# Calculated maximum atomic spin moment and maximum gap near the Fermi level, point defects in crystals that contain oxygen

The table below lists the maximum atomic spin moment and maximum gap near the Fermi level of 12 point defects in crystals that contain oxygen, all calculated with r2SCAN in GPAW.

| crystal | crystal structure | defect | max. spin moment of an atom (μB) | max. gap near the Fermi level (eV) |
|---|---|---|---|---|
| GeSn3O8 | Pmmm | Sn vacancy (site 1 of 3), cell of 23 atoms | 0.4 | 1.05 |
| Ti2SnPbO6 | P4mm | 16.7% F | 0.8 | 1.23 |
| SiO2 | P6_322 | Fe-doped, cell of 36 atoms | 3.4 | 2.35 |
| HfSn3O8 | Cmmm | Sn vacancy (site 2 of 2), cell of 23 atoms | 0.5 | 2.36 |
| ZrTiPb2O6 | I4mm | 16.7% F | 0.7 | 2.87 |
| Si2GeSnO8 | P1 | B-doped, cell of 24 atoms | 0.4 | 2.90 |
| Al2O3 | C2/m | Ge-doped, cell of 30 atoms | 0.3 | 2.96 |
| LaYO3 | P2/m | La vacancy, cell of 29 atoms | 0.3 | 3.07 |
| HfSi2SnO8 | I-4m2 | 12.5% In | 0.1 | 3.49 |
| Sc2Ti2O7 | C2/m | 25% Mg | 0.1 | 3.91 |
| ScAsO4 | I4_1/amd | 25% Si | 0.1 | 4.33 |
| Mg5ZnO6 | C2/m | Mg vacancy (site 3 of 3), cell of 23 atoms | 0.2 | 4.54 |

The table showed a tendency for the maximum gap near the Fermi level to be smaller in crystals whose maximum atomic spin moment was larger. Against this tendency, the maximum gap near the Fermi level of ZrTiPb2O6 with 16.7% F (2.87 eV) was larger than that of the Sn vacancy in GeSn3O8 (1.05 eV), even though ZrTiPb2O6 with 16.7% F had the larger maximum atomic spin moment (0.7 μB against 0.4 μB). Averaged over the 5 crystals that contain tin, the maximum gap near the Fermi level was 2.21 eV, against 3.43 eV for the rest. The maximum gap near the Fermi level was largest for the Mg vacancy in Mg5ZnO6 (4.54 eV) and smallest for the Sn vacancy in GeSn3O8 (1.05 eV).